Crystals that contain zinc: density and maximum zone-centre phonon frequency without LO shift

This brief collects calculated values of density and maximum zone-centre phonon frequency without LO shift for 10 crystals that contain zinc. All calculations were done with PBEsol in VASP.

```
crystal     structure  density (g/cm³)  max. phonon at Γ, no LO shift (cm⁻¹)
MgZnHF3          Cmcm            3.799                                1674.3
ZnGa2S4         I-42m            3.910                                 360.7
Zn4SeS3          P3m1            4.530                                 335.9
ZnPdF6            R-3            4.878                                 576.0
HfZnSi2O7          C2            5.416                                1125.8
ZnCdO2         Pmc2_1            6.267                                 523.9
InGaZnO4          R3m            6.359                                 624.7
ZnAu2SiSe4        I-4            7.147                                 369.4
TiZnBi2O6          R3            8.289                                 671.8
LaZnPd2      P6_3/mmc            8.792                                 192.7
```

The maximum zone-centre phonon frequency without LO shift does not follow the density in any clear way across this set. The highest density in the table belongs to LaZnPd2, at 8.792 g/cm³, and the lowest to MgZnHF3, at 3.799 g/cm³.